The table gives the band gap on the k-point mesh and maximum atomic spin moment calculated for 6 crystals of space group P1. The calculations were performed with VASP at the r2SCAN level. The structures used here were obtained from a preceding relaxation with PBE+U. A gap below 0.1 eV counts as zero. Unlike the other columns, the mean atomic mass is determined by the composition alone and was not calculated.

| crystal | mean atomic mass (u) | gap on the k-point mesh (eV) | max. spin moment of an atom (μB) |
|---|---|---|---|
| Rb4CdCo3F12 | 42.95 | 1.57 | 2.8 |
| Li2MnAg3F8 | 38.89 | 0.93 | 3.8 |
| Ba2NiSn2O7 | 56.90 | 0.92 | 1.7 |
| KMnSiO4 | 26.59 | 0.90 | 3.6 |
| Li5Mn3Si2O10 | 20.78 | 0.84 | 4.4 |
| Ba5V3Cr2O14 | 48.64 | 0.42 | 1.9 |

A higher mean atomic mass is generally accompanied by a smaller maximum atomic spin moment, although the trend is not strict. Contrary to this tendency, Li2MnAg3F8 has a higher mean atomic mass than KMnSiO4 (38.89 u against 26.59 u), while its maximum atomic spin moment is larger (3.8 μB against 3.6 μB). The maximum atomic spin moment ranges from 1.7 μB for Ba2NiSn2O7 to 4.4 μB for Li5Mn3Si2O10. The 3 crystals that contain manganese have a mean maximum atomic spin moment of 3.9 μB, compared with 2.1 μB for the others.